VASP 6.6.1 calculations with r2SCAN+D3(BJ) supplied the electron affinity, band gap and ionisation energy of the 9 films that contain magnesium tabulated below. The geometries used here come from an earlier relaxation with PBEsol.

\begin{tabular}{lrrrrr}
\hline
crystal & crystal structure & film & electron affinity (eV) & band gap (eV) & ionisation energy (eV) \\
\hline
CaMgSi(001) & Pnma & 16.5 Å & 2.384 & 0.24 & 2.62 \\
Mg2ZnCdO4(001) & – & 12 Å, Cd at the surface & 3.653 & 0.76 & 4.41 \\
Mg3Te2S(11-20) & P-3m1 & 10.0 Å & 3.831 & 1.02 & 4.85 \\
YbMg2Sb2(0001) & P-3m1 & 22.2 Å & 2.565 & 1.33 & 3.90 \\
MgZnO2(001) & – & 12 Å, Zn at the surface & 4.284 & 1.71 & 5.99 \\
MgS(110) & rock salt & 11.0 Å & 2.965 & 2.34 & 5.30 \\
Mg2Si2SO5(100) & – & 12 Å, S at the surface & 3.053 & 3.08 & 6.13 \\
MgSe(10-10) & wurtzite & 14.6 Å & 3.289 & 3.23 & 6.51 \\
MgSiO3(100) & C2/m & 20.7 Å & 2.826 & 3.99 & 6.82 \\
\hline
\end{tabular}

MgSiO3(100) shows the largest band gap in the table (3.99 eV), while CaMgSi(001) shows the smallest (0.24 eV). In most cases, a crystal whose band gap is larger also has a higher ionisation energy. Against the trend, YbMg2Sb2(0001) combines a larger band gap than Mg2ZnCdO4(001) (1.33 eV versus 0.76 eV) with a lower ionisation energy (3.90 eV versus 4.41 eV).